Table of ionisation energy and minimum direct gap for films that contain selenium

The table lists the ionisation energy and minimum direct gap of 17 films that contain selenium, all calculated with PBE in GPAW. All calculations start from structures that had been relaxed with r2SCAN.

```
crystal	crystal structure	film	ionisation energy (eV)	minimum direct gap (eV)
SnSe(001)	rock salt	15.0 Å	3.85	0.172
SnPb2Te2Se(100)	Imm2	8.9 Å	4.38	0.544
SnSeS(110)	Imma	10.6 Å	5.80	0.621
SnPbTeSe(100)	P4/nmm	8.8 Å	4.38	0.750
PbSe(110)	rock salt	13.2 Å	4.40	0.920
TlSe(101)	I4/mcm	5.4 Å	5.24	0.941
Pb2SeS(100)	P4/nmm	8.6 Å	4.52	1.214
ZnCdSe2(11-20)	P3m1	12.4 Å	5.68	1.487
ZnCdTeSe(11-20)	R3m	8.6 Å	5.47	1.499
GeSnSeS(11-20)	R3m	4.0 Å	4.64	1.529
MgCd2Te2Se(010)	Cm	11.2 Å	5.58	1.678
Zn2TeSe(11-20)	R3m	8.3 Å	5.41	1.752
MgZn2Se3(010)	Imm2	18.3 Å	6.01	1.934
MgSe(001)	rock salt	16.3 Å	5.26	2.109
MgHgTeSe(11-20)	R3m	4.4 Å	5.57	2.220
Zn2BeSeS2(010)	Imm2	5.6 Å	5.72	2.606
MgCdSeS(11-20)	P3m1	4.2 Å	6.37	2.938
```

Of all entries, MgCdSeS(11-20) shows the largest minimum direct gap and SnSe(001) the smallest minimum direct gap. The minimum direct gap and the ionisation energy tend to rise together: a larger minimum direct gap usually comes with a higher ionisation energy.

The tendency does not hold for GeSnSeS(11-20) and SnSeS(110). The minimum direct gap of GeSnSeS(11-20) is larger (1.529 eV against 0.621 eV), but its ionisation energy is lower (4.64 eV against 5.80 eV). Averaged over the 5 crystals that contain tin, the minimum direct gap is 0.723 eV. For the remaining crystals it is 1.775 eV.